# Calculated density of states near the Fermi level and work function of films that contain copper

The table lists the density of states near the Fermi level and work function of 9 films that contain copper, calculated with LDA in GPAW 26.7.0.

```
crystal,crystal structure,film,DOS within 0.2 eV of the Fermi level (states/eV per atom),work function (eV)
MgCuO2(001),–,"8 Å, Cu at the surface",0.52,5.71
CoNi2CuPt2(001),–,"12 Å, Co at the surface",1.35,5.64
NiCu4(100),C2/m,10.7 Å,0.49,4.99
Co4Cu(001),Immm,12.2 Å,1.07,4.90
Be3Cu(001),C2/m,12.8 Å,0.18,4.71
ZnCu(11-20),R-3m,6.5 Å,0.41,4.66
CuPtSn2(10-10),P-3m1,3.5 Å,0.44,4.57
Al5Cu(001),P2/m,13.3 Å,0.38,4.31
CuS(001),Cmcm,21.1 Å,0.22,4.01
```

Crystals with a larger work function mostly have a higher density of states near the Fermi level as well. The trend fails for Be3Cu(001) against CuPtSn2(10-10). With the larger work function (4.71 eV against 4.57 eV), Be3Cu(001) has the lower density of states near the Fermi level (0.18 states/eV per atom against 0.44 states/eV per atom). The density of states near the Fermi level is highest for CoNi2CuPt2(001), at 1.35 states/eV per atom, and lowest for Be3Cu(001), at 0.18 states/eV per atom.